Here we look at 10 germanium vacancies in crystals that contain germanium. Their defect formation energy and maximum shift of a host atom were calculated in GPAW 26.7.0 with PBEsol, and the table below shows the results.

\begin{tabular}{lrrrr}
\hline
crystal & crystal structure & defect & defect formation energy (eV) & max. shift of a host atom (Å) \\
\hline
Ge3As4 & P31c & Ge vacancy (site 2 of 2), cell of 27 atoms & 0.694 & 2.203 \\
Ge3Sn & P6\_3mc & Ge vacancy (next to 3 Ge and 1 Sn), cell of 31 atoms & 1.658 & 2.015 \\
SiGe2Pb & P-4m2 & Ge vacancy, cell of 31 atoms & 1.119 & 0.674 \\
Si2Ge3 & R-3m & Ge vacancy (next to 4 Si), cell of 29 atoms & 3.265 & 0.664 \\
Si2Ge & I-4m2 & Ge vacancy, cell of 29 atoms & 3.401 & 0.550 \\
SiGe & Imm2 & Ge vacancy, +1.2\% biaxial strain in the (110) plane, cell of 31 atoms & 3.593 & 0.516 \\
Si5Ge3 & P3m1 & Ge vacancy (site 2 of 3), cell of 31 atoms & 3.247 & 0.514 \\
Si3Ge5 & P3m1 & Ge vacancy (site 3 of 5), cell of 31 atoms & 2.242 & 0.379 \\
GeTe & R3m & Ge vacancy, +1\% biaxial strain in the (0001) plane, cell of 31 atoms & 0.539 & 0.111 \\
GeS & R3m & Ge vacancy, cell of 31 atoms & 0.564 & 0.107 \\
\hline
\end{tabular}

As for the maximum shift of a host atom, the two ends of the range are marked by the Ge vacancy in Ge3As4 with 2.203 Å and by the Ge vacancy in GeS with 0.107 Å. Knowing the defect formation energy of a crystal here tells you little about its maximum shift of a host atom, since the two show no clear connection. We treat every defect as neutral and compute its energy for atoms exchanged with the pure elements.